Calculations with optB88-vdW in VASP provided the Poisson's ratio, formation energy and volume per atom of 7 crystals that contain indium, which are presented in the following table. It should be added that the mean atomic mass follows from the formula alone and is not an outcome of the calculations.

```
crystal            Poisson's ratio  formation energy (eV/atom)  volume per atom (Å³)  mean atomic mass (u)
InMo3 (P4/mmm)                0.32                       0.277                17.241                100.67
LiInAg2 (Heusler)             0.38                      -0.216                18.163                 84.38
Ta3In (P4/mmm)                0.30                       0.069                18.972                164.42
YIn3 (Cu3Au type)             0.31                      -0.439                25.005                108.34
InP (wurtzite)                0.29                      -0.217                26.365                 72.90
InP (zinc blende)             0.28                      -0.225                26.376                 72.90
Ga2InSbAs2 (P3m1)             0.27                      -0.209                27.654                 87.64
```

With a Poisson's ratio of 0.38, LiInAg2 stands at the top of the set. Ga2InSbAs2 stands at the bottom, with 0.27. In the majority of cases, the crystals of higher Poisson's ratio are those of smaller volume per atom. LiInAg2 and InMo3 go against this tendency. LiInAg2 has the higher Poisson's ratio of the two (0.38 against 0.32). Yet its volume per atom is larger: 18.163 Å³ against 17.241 Å³.